The following table gives the elastic constant C13 and elastic constant C11 of 14 crystals of three elements. Every value in it was calculated with PET-OMat-S in UPET.

```
crystal   structure  C13 (GPa)  C11 (GPa)
Na6TeC         R-3m          4       26.7
BaNiIr2         R3m          9      241.7
AlIn2Sb3       P3m1         21       67.8
ZnHgSe2        P3m1         31       71.3
Ge2Sn3C9        R3m         37      243.3
MgCuBi       P4/nmm         38       79.5
ScAlP2          R3m         49       98.5
Ce2AsN         R-3m         72      148.6
Co3Ni3Ru        R3m         87      360.5
Ni2AgRh        P3m1        102      265.8
CdCo2O3       I-4m2        105      169.9
MnNi5Pd6     P4/mmm        136      284.7
TaWN           R-3m        230      373.7
ReBC         P6_3mc        249      668.3
```

At one end of the range in elastic constant C11 stands ReBC with 668.3 GPa, at the other Na6TeC with 26.7 GPa. As a rough rule, the higher the elastic constant C13, the higher the elastic constant C11, with some exceptions. Not every pair fits. For MgCuBi and BaNiIr2 the elastic constant C13 is 38 GPa and 9 GPa, the elastic constant C11 79.5 GPa and 241.7 GPa, so MgCuBi has the lower elastic constant C11 in spite of its higher elastic constant C13.